Table: density of states near the Fermi level and Fermi velocity of crystals with the Heusler structure that contain nickel

The table lists the density of states near the Fermi level and Fermi velocity of 6 crystals with the Heusler structure that contain nickel, calculated with LDA in FLEUR. The calculations use geometries relaxed earlier with r2SCAN. No calculation is needed for the mean atomic mass, which is fixed by the formula.

```
crystal,mean atomic mass (u),DOS within 0.2 eV of the Fermi level (states/eV per atom),mean Fermi velocity (×10⁵ m/s)
NiPd2Sn,97.56,0.58,6.0
ZrAlNi2,58.90,0.80,3.4
TiAlNi2,48.06,0.86,3.1
HfAlNi2,80.71,0.71,3.9
VAlNi2,48.83,0.96,2.3
TaAlNi2,81.33,0.58,3.5
```

Moving down the group in TiAlNi2 0.86 states/eV per atom, ZrAlNi2 0.80 states/eV per atom, HfAlNi2 0.71 states/eV per atom, the density of states near the Fermi level drops steadily. In general, a higher density of states near the Fermi level goes with a lower mean atomic mass in this table. VAlNi2 is an exception to this: its density of states near the Fermi level is higher than that of TiAlNi2 (0.96 states/eV per atom against 0.86 states/eV per atom), yet its mean atomic mass is higher (48.83 u against 48.06 u).